Below are the calculated ionisation energy, band gap and electron affinity of 13 films that contain magnesium. The calculations used LAK as implemented in VASP 6.6.1. The crystal structures used here had been relaxed beforehand with PBEsol.

```
crystal             crystal structure                     film  ionisation energy (eV)  band gap (eV)  electron affinity (eV)
Mg2SnO4(010)                     Pbam                   14.7 Å                   7.165           3.88                    3.29
Mg5ZnO6(100)                        –  13 Å, Mg at the surface                   5.383           3.76                    1.62
Mg2TeSe(11-20)                      –   9 Å, Se at the surface                   6.433           3.50                    2.94
MgTe(10-10)                  wurtzite                   11.9 Å                   6.116           3.24                    2.88
MgV2O6(110)                      C2/m                    9.8 Å                   7.820           2.85                    4.97
MgZn2CdTe4(010)                    Cm                    4.4 Å                   5.621           2.75                    2.87
MgCd4Te2Se3(11-20)                R3m                    4.4 Å                   5.883           2.50                    3.38
Mg2AsCl(11-20)                    R3m                    4.4 Å                   5.579           2.04                    3.54
MgO(110)                    rock salt                    4.5 Å                   4.699           1.76                    2.94
MgZnNF(11-20)                   P-6m2                    7.0 Å                   4.734           1.70                    3.04
MgSnN2(11-20)                    P3m1                    5.1 Å                   5.353           0.60                    4.76
Mg2ZnCdS4(11-20)                 R-3m                    5.5 Å                   4.812           0.45                    4.36
Mg4ZnO5(100)                        –   9 Å, Mg at the surface                   4.499           0.34                    4.16
```

The highest ionisation energy in the table belongs to MgV2O6(110) (7.820 eV), the lowest to Mg4ZnO5(100) (4.499 eV). As a rule, though not without exceptions, the ionisation energy is higher for crystals whose band gap is larger. A departure from this pattern is seen for Mg5ZnO6(100) and MgV2O6(110). Their band gaps are 3.76 eV and 2.85 eV, so Mg5ZnO6(100) has the larger band gap, but the ionisation energies are 5.383 eV and 7.820 eV, so the ionisation energy of Mg5ZnO6(100) is lower. Here, too, the tendency does not hold. For MgO(110), the band gap is larger than for MgSnN2(11-20) (1.76 eV and 0.60 eV), whereas the ionisation energy is lower (4.699 eV and 5.353 eV). Among the 5 crystals that contain zinc, the ionisation energy averages 5.010 eV. For the remaining crystals, the average is 6.131 eV.